For 15 point defects in crystals that contain titanium, the defect formation energy and outward shift of the neighbours were computed with MACE-MPA-0+D3(BJ) using MACE, and the results are given in the table.

```
crystal     crystal structure                                             defect  defect formation energy (eV)  mean outward shift of neighbours (Å)
Ti2SO                    Imm2                        S vacancy, cell of 31 atoms                          1.96                                 -0.25
Mg2TiGeO6                  R3  Ti-on-Mg antisite (site 1 of 2), cell of 40 atoms                         -0.32                                 -0.08
ZrHf2TiO8               I-42m          O vacancy (4-fold site), cell of 23 atoms                          5.40                                 -0.04
SrTiO3       cubic perovskite                Ti-on-Sr antisite, cell of 35 atoms                          4.80                                 -0.03
ZrTiPb2O6                Pmm2                Zr-on-Pb antisite, cell of 30 atoms                         -3.31                                 -0.01
Ba3HfTi2O9               Pmm2         Ba vacancy (site 2 of 2), cell of 29 atoms                          9.02                                  0.04
Ba2TiSnO6                Amm2                Sn-on-Ti antisite, cell of 40 atoms                          4.30                                  0.10
TiPtSn           half-Heusler                       Ti vacancy, cell of 23 atoms                          3.05                                  0.11
BaSrTi2O6                Pmm2          O vacancy (site 1 of 4), cell of 29 atoms                          5.26                                  0.15
TiO2                   P2_1/c                       Ti vacancy, cell of 23 atoms                         13.64                                  0.18
PbTiO3                   P4mm         O vacancy (next to 1 Ti), cell of 29 atoms                          5.18                                  0.24
Ti3GeO8                  P2/m          O vacancy (site 4 of 4), cell of 47 atoms                          4.16                                  0.24
TiGaCl6                     –                Ti vacancy, sheet, cell of 31 atoms                          3.24                                  0.25
HfTiCl8                    P2         Cl vacancy (site 4 of 4), cell of 29 atoms                          2.71                                  0.29
BaTiO3                   Amm2         O vacancy (next to 1 Ti), cell of 29 atoms                          5.20                                  0.29
```

No clear relation between the outward shift of the neighbours and the defect formation energy is apparent in this table. Only neutral defects are treated, and the energies assume exchange of atoms with the pure elements.